**Band gap, density, mean nearest-neighbour distance and formation energy of crystals of 5 elements**

What follows is a table of band gap, density, mean nearest-neighbour distance and formation energy for 17 crystals of 5 elements, computed with PBE in Quantum ESPRESSO.

```
crystal	band gap (eV)	density (g/cm³)	mean nearest-neighbour distance (Å)	formation energy (eV/atom)
NaLiMgC2O6 (R3)	4.2	2.45	1.5170	-1.934
LiLaHf3PbO9 (P3m1)	3.6	7.95	2.0916	-2.986
BaLiLaHf3O9 (P3m1)	3.5	7.39	2.1368	-3.248
CsKSnH6O6 (R3)	3.4	3.54	1.3105	-1.304
SrCaTiSnO6 (I-4)	2.9	5.16	2.0929	-2.649
Y4NbBi2SbO14 (C2/m)	2.2	6.47	2.1254	-2.550
Ba6Na2BiSbO12 (R-3)	1.9	5.99	2.2902	-2.157
NaTiAgWO6 (R3)	1.8	6.42	1.9737	-2.057
Mg3Zn3TeSe3S2 (P31m)	1.6	3.86	2.4642	-0.962
Cs2InSbBrCl5 (I4mm)	0.9	3.35	2.9543	-1.392
Al2Ga3InP3N3 (P31m)	0.0	4.36	2.0977	-0.398
AlGa2InAs2N2 (P3m1)	0.0	5.18	2.1759	-0.001
La4Zn8AsP3C4 (I4mm)	0.0	5.73	2.2915	-0.231
AlGa3In4PN7 (Pm)	0.0	5.86	2.0426	-0.215
Cd2Hg6Te6SeS (Pm)	0.0	6.90	2.7597	-0.224
MgPd2PtN3F3 (Pm)	0.0	6.48	1.9312	-0.462
Zr4Ti2NbMoSi8 (Cm)	0.0	5.56	2.5396	-0.725
```

For the 3 entries that contain lithium, the mean band gap comes to 3.8 eV. The remaining crystals average 1.1 eV. By and large, the band gap is smaller for crystals whose formation energy is higher. Compare NaLiMgC2O6 with SrCaTiSnO6: NaLiMgC2O6 has the higher formation energy, -1.934 eV/atom against -2.649 eV/atom, while its band gap of 4.2 eV is larger than the 2.9 eV of SrCaTiSnO6. Volumes calculated with PBE typically run slightly large, which pushes the densities slightly low.